In this section I turn to 15 films with (001) faces. Their ionisation energy and band gap, as listed below, come from calculations with PBEsol that I carried out in GPAW.

```
crystal         crystal structure                     film  ionisation energy (eV)  band gap (eV)
SiGe(001)                    Pmma         11.1 Å, H-capped                     4.7          1.017
CsBr(001)               rock salt                    3.6 Å                     5.5          4.213
LiBr(001)               rock salt                   13.8 Å                     6.6          4.901
NaAsHF5(001)                    –    8 Å, H at the surface                     8.1          5.557
RuSe2(001)                   Pa-3                   11.9 Å                     5.0          0.461
InS(001)                     Pnnm                    5.9 Å                     5.5          0.737
Rb2CaH3Cl(001)                  –  15 Å, Cl at the surface                     5.1          3.368
MgZnO2(001)              I4_1/amd                    8.5 Å                     4.6          1.370
ZrO2(001)                  P2_1/c                    7.8 Å                     7.2          3.850
LiCl(001)               rock salt                    7.7 Å                     7.0          5.812
TiO2(001)                I4_1/amd                   21.5 Å                     6.2          1.390
KI(001)                         –   10 Å, K at the surface                     5.7          4.009
CsSrBr3(001)                 Pnma                    8.1 Å                     6.4          4.170
NaMgAs(001)                P4/nmm                   14.2 Å                     3.0          1.008
LiAgCl2(001)                    –  11 Å, Li at the surface                     5.2          1.891
```

- Of the crystals in the table, NaAsHF5(001) has the highest ionisation energy, 8.1 eV, and NaMgAs(001) the lowest, 3.0 eV.
- A larger band gap goes, in most cases, with a higher ionisation energy.
- A counterexample: CsBr(001) (band gap 4.213 eV, ionisation energy 5.5 eV) and ZrO2(001) (band gap 3.850 eV, ionisation energy 7.2 eV). The band gap of CsBr(001) is larger, yet its ionisation energy is lower.